This table collects 13 crystals of space group Cm. Their formation energy and density were calculated with VASP at the r2SCAN level.

```
crystal      formation energy (eV/atom)  density (g/cm³)
Al2Se2S                         -1.0783            3.367
ZrHfTi2MoN5                     -1.6458            8.277
Al3Ga2P5                        -0.6541            3.056
Si6Ge2Sn3C                       0.3171            4.331
HfGa2MoO8                       -2.4751            5.940
Al4PN3                          -1.1504            2.990
Hf2Si2SO7                       -3.0848            6.398
Si5Sn3                           0.2253            4.098
Hg5Se2S3                        -0.2096            7.585
Al3In2SbAs4                     -0.4543            4.660
GaBi2SbTe6                      -0.0010            6.818
Sc2AlGaSe6                      -1.2859            4.652
AlIn5N6                         -0.3329            6.461
```

- At the upper end of the density range is ZrHfTi2MoN5, with 8.277 g/cm³. At the lower end is Al4PN3, with 2.990 g/cm³.
- The formation energy does not follow the density in any obvious pattern within this set.
- Grouping the rows helps here: the crystals that contain hafnium, 3 in all, have a mean density of 6.872 g/cm³, and the others have a mean of 4.802 g/cm³.
- Hf2Si2SO7 and AlIn5N6 have nearly the same density (6.398 g/cm³ and 6.461 g/cm³), but their formation energies clearly differ: -3.0848 eV/atom against -0.3329 eV/atom.